VASP calculations at the LDA level gave the maximum atomic spin moment and mean nearest-neighbour distance of 8 crystals that contain copper shown in the table.

| crystal | max. spin moment of an atom (μB) | mean nearest-neighbour distance (Å) |
|---|---|---|
| NiCu (R-3m) | 0.0 | 2.445 |
| RbYCuN2 (P-4m2) | 0.1 | 2.343 |
| ZnCu2SnO4 (P-3m1) | 0.1 | 1.866 |
| Sr2CuWO6 (I4/m) | 0.4 | 2.049 |
| Mg2CuO3 (P-3m1) | 0.6 | 2.072 |
| NaCuAgF4 (Pc) | 0.7 | 1.995 |
| ErCu4Pt (F-43m) | 2.5 | 2.557 |
| BaYFeCuO5 (P4mm) | 3.1 | 2.039 |

A clear trend of the mean nearest-neighbour distance with the maximum atomic spin moment is not found for these crystals. With 3.1 μB, BaYFeCuO5 has the largest maximum atomic spin moment in the table, while NiCu has the smallest, 0.0 μB.

It should be kept in mind that these calculations do not establish whether each crystal can be made, and some are known only on paper.